# Crystals of space group Fm-3m: elastic constant C12, shear modulus, volume per atom and Poisson's ratio

The elastic constant C12, shear modulus, volume per atom and Poisson's ratio below were calculated for 8 crystals of space group Fm-3m with PBE, using VASP.

| crystal | C12 (GPa) | shear modulus (GPa) | volume per atom (Å³) | Poisson's ratio |
|---|---|---|---|---|
| Rb2HfCl6 | 7.23 | 5 | 31.368 | 0.282 |
| Cs2RbGaF6 | 16.76 | 14 | 20.318 | 0.310 |
| Cs2KGaF6 | 19.30 | 17 | 19.191 | 0.285 |
| Cs2NaGaF6 | 28.74 | 17 | 17.302 | 0.296 |
| Sr6SnPbO2 | 22.46 | 35 | 28.040 | 0.180 |
| Fe3Sn | 136.28 | 39 | 13.616 | 0.375 |
| Ba2LuNbO6 | 74.40 | 88 | 14.986 | 0.244 |
| Na2NbSbO6 | 66.22 | 104 | 12.442 | 0.248 |

The highest shear modulus belongs to Na2NbSbO6 (104 GPa), the lowest to Rb2HfCl6 (5 GPa). The elastic constant C12 is mostly higher where the shear modulus is higher. Against this tendency, the shear modulus of Na2NbSbO6 exceeds that of Fe3Sn (104 GPa against 39 GPa), while its elastic constant C12 is lower: 66.22 GPa against 136.28 GPa. The 3 entries that contain oxygen average 76 GPa in shear modulus, against 18 GPa for all other entries.